I calculated the elastic constant C12, elastic constant C13 and formation energy of 14 crystals of space group R32 with SevenNet-0. The program used was SevenNet. The results are collected in the table.

| crystal | C12 (GPa) | C13 (GPa) | formation energy (eV/atom) |
|---|---|---|---|
| Sr3LaSi8 | 59.3 | 48.5 | -0.42 |
| MgGeO3 | 130.5 | 90.8 | -2.10 |
| ZnSnO3 | 144.2 | 102.5 | -1.54 |
| YInO3 | 125.8 | 100.7 | -2.56 |
| TiAlO3 | 145.9 | 134.2 | -2.92 |
| YTlO3 | 114.3 | 86.0 | -2.11 |
| ScGaO3 | 154.4 | 127.2 | -2.68 |
| ScAlO3 | 149.8 | 120.7 | -3.25 |
| Ba3Cu3SiGe2 | 30.2 | 29.6 | -0.37 |
| SnSiO3 | 154.8 | 81.4 | -1.71 |
| ScInO3 | 140.6 | 111.0 | -2.56 |
| RbZn2BCl2O3 | 33.5 | 15.0 | -1.90 |
| Sr3YSi8 | 60.6 | 53.8 | -0.39 |
| LuYO3 | 132.7 | 99.9 | -3.62 |

The highest formation energy in the table belongs to Ba3Cu3SiGe2 (-0.37 eV/atom). The lowest formation energy belongs to LuYO3 (-3.62 eV/atom). When the elastic constant C13 is higher, the formation energy is usually lower. One exception can be seen when ZnSnO3 is compared with YTlO3. ZnSnO3 has the higher elastic constant C13, 102.5 GPa against 86.0 GPa. But its formation energy is higher, -1.54 eV/atom against -2.11 eV/atom. One element changes down its group in the series ScAlO3 -3.25 eV/atom, ScGaO3 -2.68 eV/atom, ScInO3 -2.56 eV/atom. Along this series, the formation energy grows at each step.